# Density of states near the Fermi level and maximum atomic spin moment for a set of point defects in crystals that contain boron

The table lists density of states near the Fermi level and maximum atomic spin moment for 10 point defects in crystals that contain boron. All values were calculated with r2SCAN in VASP. Before these calculations, the structures had been relaxed with PBEsol.

```json
[
  {"crystal": "MnB2", "crystal structure": "P6/mmm", "defect": "N interstitial, cell of 25 atoms", "DOS within 0.4 eV of the Fermi level (states/eV per atom)": 0.3, "max. spin moment of an atom (μB)": 2.738},
  {"crystal": "Co2B", "crystal structure": "I4/mcm", "defect": "O-doped, cell of 24 atoms", "DOS within 0.4 eV of the Fermi level (states/eV per atom)": 0.7, "max. spin moment of an atom (μB)": 1.643},
  {"crystal": "Mn2AlB2", "crystal structure": "Cmmm", "defect": "25% C", "DOS within 0.4 eV of the Fermi level (states/eV per atom)": 0.4, "max. spin moment of an atom (μB)": 1.724},
  {"crystal": "Fe6Ge2B", "crystal structure": "P-62m", "defect": "Ge vacancy, cell of 26 atoms", "DOS within 0.4 eV of the Fermi level (states/eV per atom)": 0.5, "max. spin moment of an atom (μB)": 2.684},
  {"crystal": "Fe2CoNi3B6", "crystal structure": "Amm2", "defect": "Cu-doped, cell of 24 atoms", "DOS within 0.4 eV of the Fermi level (states/eV per atom)": 0.3, "max. spin moment of an atom (μB)": 1.710},
  {"crystal": "Fe5SiB2", "crystal structure": "I4/mcm", "defect": "Al-doped, cell of 32 atoms", "DOS within 0.4 eV of the Fermi level (states/eV per atom)": 0.6, "max. spin moment of an atom (μB)": 2.469},
  {"crystal": "FeNiB2", "crystal structure": "C2/m", "defect": "N interstitial, cell of 25 atoms", "DOS within 0.4 eV of the Fermi level (states/eV per atom)": 0.4, "max. spin moment of an atom (μB)": 1.435},
  {"crystal": "YCo4B", "crystal structure": "P6/mmm", "defect": "Hf-doped, cell of 36 atoms", "DOS within 0.4 eV of the Fermi level (states/eV per atom)": 0.8, "max. spin moment of an atom (μB)": 1.762},
  {"crystal": "AlFe2B2", "crystal structure": "Cmmm", "defect": "25% C", "DOS within 0.4 eV of the Fermi level (states/eV per atom)": 0.3, "max. spin moment of an atom (μB)": 1.602},
  {"crystal": "UWB4", "crystal structure": "Cmmm", "defect": "U-on-W antisite, cell of 24 atoms", "DOS within 0.4 eV of the Fermi level (states/eV per atom)": 0.6, "max. spin moment of an atom (μB)": 1.675}
]
```

The 3 crystals that contain cobalt have a mean density of states near the Fermi level of 0.6 states/eV per atom. The others average 0.4 states/eV per atom. In these data, the maximum atomic spin moment does not follow the density of states near the Fermi level in any clear way.